### Crystals that contain nitrogen compared by mean nearest-neighbour distance, minimum direct gap and formation energy

Below are 11 crystals that contain nitrogen with their mean nearest-neighbour distance, minimum direct gap and formation energy, all computed with r2SCAN using GPAW 26.7.0.

```
crystal      structure  mean nearest-neighbour distance (Å)  minimum direct gap (eV)  formation energy (eV/atom)
Li2CN2          I4/mmm                                1.564                      4.0                     −0.7647
Ba3Si6N2O12        P-3                                1.781                      5.6                     −2.8653
ZnSiN2          Pna2_1                                1.814                      4.2                     −0.9316
TaCuN2            R-3m                                1.915                      1.0                     −0.6913
ScCuNF            P3m1                                1.948                      1.7                     −1.5939
YGa5N6            P3m1                                1.987                      2.1                     −0.6944
Sc2AlInN4         P4mm                                2.128                      0.8                     −1.3005
AlGa3P3N           R3m                                2.148                      0.6                     −0.4723
Al2InP2N         I-4m2                                2.209                      0.7                     −0.5879
YScAlN3           P3m1                                2.220                      2.0                     −1.6852
YSc2InN4          P4mm                                2.238                      0.8                     −1.5181
```

The largest mean nearest-neighbour distance belongs to YSc2InN4, at 2.238 Å, and the smallest mean nearest-neighbour distance to Li2CN2, at 1.564 Å. Sorting by minimum direct gap roughly reverses the order by mean nearest-neighbour distance, with smaller mean nearest-neighbour distances mostly among crystals of larger minimum direct gap. An exception: YScAlN3 has a larger minimum direct gap than Sc2AlInN4 (2.0 eV against 0.8 eV), yet its mean nearest-neighbour distance is larger (2.220 Å against 2.128 Å).